The data set covers 15 crystals of three elements. Their density and volume per atom are computed values, from r2SCAN calculations run in the unnamed code. Mean atomic mass depends only on the formula, so it is listed as given rather than computed.

| crystal | structure | density (g/cm³) | volume per atom (Å³) | mean atomic mass (u) |
|---|---|---|---|---|
| Pb5Br8Cl2 | P4/n | 6.3 | 30.6 | 116.41 |
| Cd3HgSe4 | Cm | 6.1 | 29.0 | 106.71 |
| Si3Ge4Sn | Fmm2 | 4.4 | 23.0 | 61.69 |
| Cu2PdSn | P-6m2 | 8.7 | 16.7 | 88.06 |
| Ir2Si2Ge | I4/mmm | 10.7 | 16.0 | 102.65 |
| NbWGe4 | P4/mmm | 10.1 | 15.6 | 94.54 |
| Hf2RuC | P6_3/mmc | 12.9 | 15.1 | 117.52 |
| AgRhRu2 | P3m1 | 11.8 | 14.5 | 103.23 |
| BaMoO3 | cubic perovskite | 7.1 | 13.2 | 56.26 |
| Ti3Co7Mo3 | R3m | 8.6 | 12.5 | 64.92 |
| LiTaO3 | cubic perovskite | 6.5 | 12.1 | 47.18 |
| ZrTa2C3 | P2_1/m | 11.6 | 11.7 | 81.53 |
| ZrHfO4 | Pmmn | 8.2 | 11.2 | 55.62 |
| TaZn2N3 | C2/m | 9.4 | 10.5 | 58.96 |
| Ni2BC | Amm2 | 7.3 | 8.0 | 35.05 |

- In most cases, the entries with a larger volume per atom are also those with a higher mean atomic mass.
- Si3Ge4Sn and AgRhRu2 go against this tendency. The volume per atom of Si3Ge4Sn is larger (23.0 Å³ compared with 14.5 Å³), but its mean atomic mass, at 61.69 u, is lower than the 103.23 u of AgRhRu2.
- Likewise, Cu2PdSn has a larger volume per atom than Hf2RuC (16.7 Å³ versus 15.1 Å³), whilst its mean atomic mass is lower (88.06 u versus 117.52 u).
- Across the set, volume per atom ranges from 8.0 Å³ for Ni2BC to 30.6 Å³ for Pb5Br8Cl2.